# Distance to the site's neighbours and density of states near the Fermi level of molybdenum-doped crystals that contain carbon

For 9 molybdenum-doped crystals that contain carbon, the distance to the site's neighbours and density of states near the Fermi level given below were calculated with r2SCAN using the unnamed code.

| crystal | crystal structure | defect | mean distance to neighbours (Å) | DOS within 0.4 eV of the Fermi level (states/eV per atom) |
|---|---|---|---|---|
| Ta3NbC4 | Cmmm | Mo-doped, cell of 32 atoms | 2.233 | 0.316 |
| ZrTa4C5 | C2/m | Mo-doped, cell of 30 atoms | 2.272 | 0.266 |
| Hf2TiC3 | Cmmm | Mo-doped, cell of 24 atoms | 2.254 | 0.210 |
| Nb2AlC | P6_3/mmc | Mo-doped, cell of 32 atoms | 2.152 | 0.351 |
| Zr3HfC4 | Cmmm | Mo-doped, −2.4% biaxial strain in the (110) plane, cell of 32 atoms | 2.250 | 0.201 |
| W2C | P-31m | Mo-doped, cell of 27 atoms | 2.116 | 0.532 |
| ZrHfC2 | R-3m | Mo-doped, +1% biaxial strain in the (0001) plane, cell of 32 atoms | 2.285 | 0.189 |
| Ta2VC3 | Immm | Mo-doped, cell of 30 atoms | 2.211 | 0.396 |
| TaC | WC type | Mo-doped, cell of 36 atoms | 2.249 | 0.677 |

Distance to the site's neighbours and density of states near the Fermi level tend to move in opposite directions, a larger distance to the site's neighbours mostly going with a lower density of states near the Fermi level. The tendency does not hold for Mo-doped TaC and Mo-doped Nb2AlC: the distance to the site's neighbours of Mo-doped TaC is larger (2.249 Å against 2.152 Å), while its density of states near the Fermi level is higher (0.677 states/eV per atom against 0.351 states/eV per atom). A second deviation occurs between Mo-doped ZrTa4C5 and Mo-doped Zr3HfC4, where the larger distance to the site's neighbours belongs to Mo-doped ZrTa4C5 (2.272 Å against 2.250 Å) but the density of states near the Fermi level of Mo-doped ZrTa4C5, 0.266 states/eV per atom, is higher than that of Mo-doped Zr3HfC4, 0.201 states/eV per atom.